This page collects the Poisson's ratio and volume per atom of 9 crystals of space group R3m, as calculated with PET-OMat-S in UPET.

\begin{tabular}{lrr}
\hline
crystal & Poisson's ratio & volume per atom (Å³) \\
\hline
ZrHf6C4N3 & 0.22 & 12.246 \\
SrSbH & 0.28 & 26.777 \\
Al2In5Sb2P5 & 0.28 & 27.344 \\
MgSnTeSe & 0.29 & 27.367 \\
AlGa6As4N3 & 0.29 & 18.250 \\
TiNb4CN4 & 0.31 & 10.878 \\
Al2Ni2Cu3 & 0.33 & 12.356 \\
Al4InP4N & 0.34 & 19.691 \\
LiIn3Pt2 & 0.41 & 21.851 \\
\hline
\end{tabular}

The table shows no clear relationship between the Poisson's ratio and the volume per atom. Of all the entries, LiIn3Pt2 comes out with the highest Poisson's ratio (0.41) and ZrHf6C4N3 with the lowest Poisson's ratio (0.22). Of the crystals in the table, 3 contain indium. Their mean Poisson's ratio is 0.34, while that of the others is 0.29.